**Table of lattice parameter c, volume per atom and net spin moment per atom outside the frozen 4f shells, crystals of space group Ibam that contain tin**

The table lists lattice parameter c, volume per atom and net spin moment per atom outside the frozen 4f shells for 8 crystals of space group Ibam that contain tin, calculated with PBE in VASP. The mean atomic mass column comes from the chemical formula, not from the calculations.

| crystal | c (Å) | mean atomic mass (u) | volume per atom (Å³) | net moment per atom, without frozen 4f (μB) |
|---|---|---|---|---|
| Pr2Mn3Sn5 | 6.379 | 104 | 23.0 | 0.184 |
| Er2Ni3Sn5 | 6.339 | 110 | 20.6 | 0.000 |
| Er2Fe2RhSn5 | 6.185 | 114 | 20.8 | 0.268 |
| Er2Fe2CoSn5 | 6.133 | 110 | 20.4 | 0.262 |
| Nd2Mn3Ge3Sn2 | 6.098 | 91 | 20.1 | 0.169 |
| Er2Fe3Sn5 | 6.087 | 110 | 20.5 | 0.401 |
| Dy2Ni3Pt2Sn3 | 5.963 | 125 | 19.4 | 0.000 |
| Dy2Co3Si3Sn2 | 5.651 | 82 | 16.9 | 0.041 |

Lattice parameter c ranges from 5.651 Å for Dy2Co3Si3Sn2 to 6.379 Å for Pr2Mn3Sn5. The table shows a tendency for volume per atom to follow lattice parameter c. Crystals with a larger lattice parameter c mostly have a larger volume per atom. The tendency does not hold for Er2Ni3Sn5 and Er2Fe2RhSn5. Despite a larger lattice parameter c (6.339 Å against 6.185 Å), Er2Ni3Sn5 has a smaller volume per atom, 20.6 Å³ against 20.8 Å³. Expect slightly large volumes from PBE, and so slightly low densities.